# Crystals of space group I-42m that contain sulfur: lattice parameter a, formation energy and band gap

Here are 17 crystals of space group I-42m that contain sulfur, and for each one we've got the lattice parameter a, formation energy and band gap, computed with PBEsol using the unnamed code.

| crystal | a (Å) | formation energy (eV/atom) | band gap (eV) |
|---|---|---|---|
| Al3GaS4 | 7.364 | −0.49 | 0.00 |
| KMg2InS4 | 6.546 | −1.11 | 2.29 |
| ZnCd3S4 | 5.709 | −0.69 | 1.19 |
| Mg2ZnHgS4 | 5.661 | −0.96 | 1.69 |
| MgAg2SnS4 | 5.659 | −0.55 | 0.42 |
| Mg2GaAuS4 | 5.647 | −0.91 | 1.40 |
| Ag3PS4 | 5.568 | −0.19 | 0.92 |
| ZnAu2SnS4 | 5.536 | −0.25 | 0.00 |
| CdCu2SnS4 | 5.530 | −0.45 | 0.00 |
| GaTlCu2S4 | 5.465 | −0.43 | 0.00 |
| Zn2InCuS4 | 5.420 | −0.67 | 0.78 |
| HfZnCu2S4 | 5.408 | −0.80 | 1.23 |
| MgCu2SiS4 | 5.375 | −0.75 | 1.64 |
| Zn2GaCuS4 | 5.320 | −0.72 | 1.28 |
| Cu2PS4 | 5.310 | −0.29 | 0.00 |
| ZnCu2GeS4 | 5.256 | −0.49 | 0.40 |
| Be2GaCuS4 | 5.045 | −0.84 | 2.09 |

Of the crystals listed, 3 contain tin. Their band gap averages 0.14 eV, against 1.06 eV for the remaining ones. Crystals with a higher formation energy mostly have a smaller band gap. Ag3PS4 and Al3GaS4 don't follow the trend. The formation energy of Ag3PS4 is −0.19 eV/atom, that of Al3GaS4 −0.49 eV/atom, yet Ag3PS4 has the larger band gap: 0.92 eV against 0.00 eV.